Here we have 12 crystals of space group R3m. Their band gaps were computed with PBEsol, using ABINIT 10.8.3. The structures used here had already been relaxed with PBE. The mean atomic mass simply comes from the formula and is not an output of the calculations.

<table>
<tr><th>crystal</th><th>band gap (eV)</th><th>mean atomic mass (u)</th></tr>
<tr><td>In2SbAs</td><td>0.0</td><td>106.58</td></tr>
<tr><td>ZrHfPb2O6</td><td>3.0</td><td>78.01</td></tr>
<tr><td>AlGaSbAs</td><td>0.2</td><td>73.35</td></tr>
<tr><td>ZrSnPb2O6</td><td>2.9</td><td>72.03</td></tr>
<tr><td>GaBSbAs</td><td>0.0</td><td>69.30</td></tr>
<tr><td>AlGaSbP</td><td>0.3</td><td>62.36</td></tr>
<tr><td>Ga2PN</td><td>0.0</td><td>46.11</td></tr>
<tr><td>MoSiC2</td><td>0.0</td><td>37.01</td></tr>
<tr><td>MgZn4O5</td><td>0.9</td><td>36.58</td></tr>
<tr><td>KNbO3</td><td>2.4</td><td>36.00</td></tr>
<tr><td>GaAlN2</td><td>2.5</td><td>31.18</td></tr>
<tr><td>SiC</td><td>1.8</td><td>20.05</td></tr>
</table>

For these crystals, the band gap does not follow the mean atomic mass in any consistent way. If we split the table, the 4 crystals that contain oxygen average 2.3 eV in band gap, the remaining ones 0.6 eV.

The band gaps here come from PBEsol, which usually gives smaller values than measured.